## Computed band gap and static permittivity of crystals that contain carbon

For 18 crystals that contain carbon, the band gap and static permittivity given here come from r2SCAN calculations run in the unnamed code. Unlike the other columns, the mean atomic mass follows directly from the formula.

```
crystal,structure,mean atomic mass (u),band gap (eV),static relative permittivity
LaCS,C2/m,61.0,2.0,16
ZnCN2,R-3m,26.4,2.5,16
Zn2CdC3N6,C2/m,30.3,2.6,15
SiC2N4,Pn-3m,15.4,4.8,4
HfSi7C8,Pm,29.4,2.1,12
NaLiC2,Imm2,13.5,3.8,7
MgCO3,R-3c,16.9,5.8,7
Si3CN4,Pm,19.0,1.3,9
ZrSiC2,R3m,35.8,1.3,18
Y2CN2O2,P-3m1,35.7,4.4,11
Na5LiC6,Imm2,16.2,3.8,8
Ga4CN2O,I-42m,41.9,2.0,11
HfSiC2,P6_3mc,57.6,1.4,17
La2C2SO,Cm,58.3,2.5,20
LaCO,C2/m,55.6,3.4,14
ZrSi7C8,Pm,24.0,1.9,12
SiC3N4,Pm,15.0,1.8,8
HfSi4C5,I-4,35.1,2.1,13
```

Where the mean atomic mass is higher, the static permittivity is mostly higher too. Ga4CN2O and ZnCN2 go against this tendency: Ga4CN2O has the higher mean atomic mass (41.9 u against 26.4 u), yet its static permittivity is lower (11 against 16).

La2C2SO has the highest static permittivity in the table (20), and SiC2N4 has the lowest static permittivity (4). The mean static permittivity is 17 for the 3 crystals that contain lanthanum and 11 for all others. ZrSiC2 and Y2CN2O2 nearly match in mean atomic mass, at 35.8 u and 35.7 u, while their static permittivities of 18 and 11 are well apart.